**Formation energy and minimum direct gap of crystals that contain zirconium**

The table below lists formation energy and minimum direct gap for 13 crystals that contain zirconium. All values were calculated with WC in GPAW 26.7.0.

| crystal | formation energy (eV/atom) | minimum direct gap (eV) |
|---|---|---|
| ZrInAu (half-Heusler) | -0.56 | 0.53 |
| Zr3N4 (Fd-3m) | -1.64 | 0.67 |
| ZrSiC2 (R3m) | 0.01 | 0.98 |
| ZrSi5C6 (P31m) | -0.17 | 1.31 |
| ZrCoBi (half-Heusler) | -0.52 | 1.74 |
| ZrCoSb (half-Heusler) | -0.84 | 1.78 |
| ZrCoP (half-Heusler) | -1.07 | 2.03 |
| BaZrAl2O6 (P4/mmm) | -2.95 | 2.10 |
| BaZrGa2O6 (P4/mmm) | -2.26 | 2.14 |
| BaSrZr2O6 (Fm-3m) | -3.37 | 3.23 |
| ZrSi5N8 (F-43m) | -1.01 | 3.42 |
| CaZrO3 (cubic perovskite) | -3.22 | 3.58 |
| ZrSiO4 (F-43m) | -3.01 | 5.15 |

Formation energy and minimum direct gap mostly move in opposite directions. Where the formation energy is higher, the minimum direct gap is usually smaller. ZrCoBi and Zr3N4 go against this. ZrCoBi has the higher formation energy, -0.52 eV/atom against -1.64 eV/atom. Yet its minimum direct gap is larger, 1.74 eV against 0.67 eV. For minimum direct gap, ZrSiO4 is at the top with 5.15 eV. ZrInAu is at the bottom with 0.53 eV. 5 crystals in the table contain oxygen. Their mean minimum direct gap is 3.24 eV, against 1.56 eV for the others.